For 18 crystals that contain tellurium, the band gaps below were calculated with HSE06 in VASP. Geometries were relaxed with PBEsol in a preceding step. Mean atomic masses are taken from the formula and were not calculated. Calculations of this kind do not show whether all of these crystals can be made, and some exist only on paper.

| crystal | structure | mean atomic mass (u) | band gap (eV) |
|---|---|---|---|
| Cd4TeSeS2 | Pm | 90.04 | 1.143 |
| Hf3TeSe4S | Cm | 112.33 | 0.771 |
| Nb2Te2O9 | Fdd2 | 45.00 | 4.089 |
| CdSn4Te5 | I4 | 122.53 | 0.000 |
| KNaTe | P4/nmm | 63.23 | 2.863 |
| MgBe3Te4 | P-43m | 70.22 | 2.791 |
| ZnTe2O5 | Pbcn | 50.07 | 3.317 |
| PbTe | zinc blende | 167.40 | 0.876 |
| Li2In2Te3S | C2 | 82.30 | 2.263 |
| MgHg2Te3 | P3m1 | 134.71 | 0.599 |
| Ge2Sn2TeSeS2 | Pm | 81.67 | 0.681 |
| Sn3Te2Se | P-3m1 | 115.05 | 0.000 |
| Mg3Te2Se | P3m1 | 67.85 | 2.734 |
| ZnBeCdTe3 | Cc | 94.93 | 2.489 |
| TeO2 | P4_12_12 | 53.20 | 4.035 |
| NaLiZn3Te4 | P-43m | 81.83 | 2.209 |
| Zn2TeS | P6_3mc | 72.60 | 1.292 |
| Cd3Hg3TeSe2S3 | P31m | 110.06 | 0.605 |

Mean atomic mass and band gap mostly move in opposite directions here. ZnBeCdTe3 runs against this: its mean atomic mass is higher than that of Ge2Sn2TeSeS2 (94.93 u against 81.67 u), but its band gap is larger (2.489 eV against 0.681 eV). PbTe and Sn3Te2Se also deviate. The mean atomic mass of PbTe is higher (167.40 u against 115.05 u), but its band gap, 0.876 eV, is larger than the 0.000 eV of Sn3Te2Se. The band gap averages 3.814 eV over the 3 crystals that contain oxygen and 1.421 eV over all others.